The net spin moment per atom, formation energy and volume per atom of 11 crystals that contain iron were determined by PBE calculations in VASP 6.6.1 and are presented below. The mean atomic mass is fixed by the chemical formula and therefore does not depend on the calculations.

| crystal | mean atomic mass (u) | net moment per atom (μB) | formation energy (eV/atom) | volume per atom (Å³) |
|---|---|---|---|---|
| LaFeTe3 (cubic perovskite) | 116 | 0.5 | −0.44 | 28.30 |
| FeNiSb6 (C2/m) | 106 | 0.0 | −0.14 | 23.96 |
| La4MnFeRu2Si4 (I-42m) | 82 | 0.2 | −0.65 | 21.02 |
| Zr6Ga16Fe7 (I4/mmm) | 71 | 0.1 | −0.35 | 15.65 |
| TaFePb2O6 (Fm-3m) | 75 | 0.5 | −1.75 | 13.17 |
| Zr5Fe2B2C5 (Cmmm) | 46 | 0.0 | −0.43 | 12.04 |
| La2AlFeO6 (R-3) | 46 | 0.5 | −2.78 | 11.44 |
| LaYFe2O6 (R32) | 44 | 0.6 | −2.37 | 11.38 |
| Hf2Fe21C6 (Fm-3m) | 55 | 1.3 | −0.05 | 10.24 |
| Fe20W3C6 (Fm-3m) | 60 | 1.0 | 0.03 | 9.97 |
| Fe21Mo2C6 (Fm-3m) | 50 | 1.2 | 0.01 | 9.88 |

A larger net spin moment per atom is, for the most part, accompanied by a smaller volume per atom. This tendency is not without exceptions. Although LaFeTe3 has the larger net spin moment per atom (0.5 μB against 0.0 μB for Zr5Fe2B2C5), its volume per atom of 28.30 Å³ is larger than that of Zr5Fe2B2C5, 12.04 Å³. Averaged over the 4 crystals that contain carbon, the net spin moment per atom is 0.9 μB. The other crystals average 0.3 μB.

With PBE, calculated volumes generally exceed measured ones by a small margin, and the densities are accordingly somewhat low.